Computed formation energies for crystals of space group Pn-3m

In GPAW, with r2SCAN, the formation energies were calculated for 9 crystals of space group Pn-3m, and the table reports the results. Mean atomic masses in the table follow directly from the formulas and are not results of the calculations.

```
crystal      formation energy (eV/atom)  mean atomic mass (u)
Zn3Bi2                            0.255                   123
CuAg2Au3Sn2                       0.031                   138
Cd3As2                           −0.001                    97
Ni3Cu2PdSn2                      −0.128                    81
Ru2Si3Ge                         −0.133                    60
Ni2Si3Ge                         −0.254                    46
Co2Si3Ge                         −0.274                    46
Mg3As2                           −0.619                    45
Y2O3                             −3.393                    45
```

Of all entries, Zn3Bi2 shows the highest formation energy and Y2O3 the lowest, with 0.255 eV/atom and −3.393 eV/atom respectively. In general, a higher formation energy goes with a higher mean atomic mass in this table. Compare Zn3Bi2 and CuAg2Au3Sn2. Although the formation energy of Zn3Bi2 is higher (0.255 eV/atom against 0.031 eV/atom), its mean atomic mass (123 u) is lower than the 138 u of CuAg2Au3Sn2.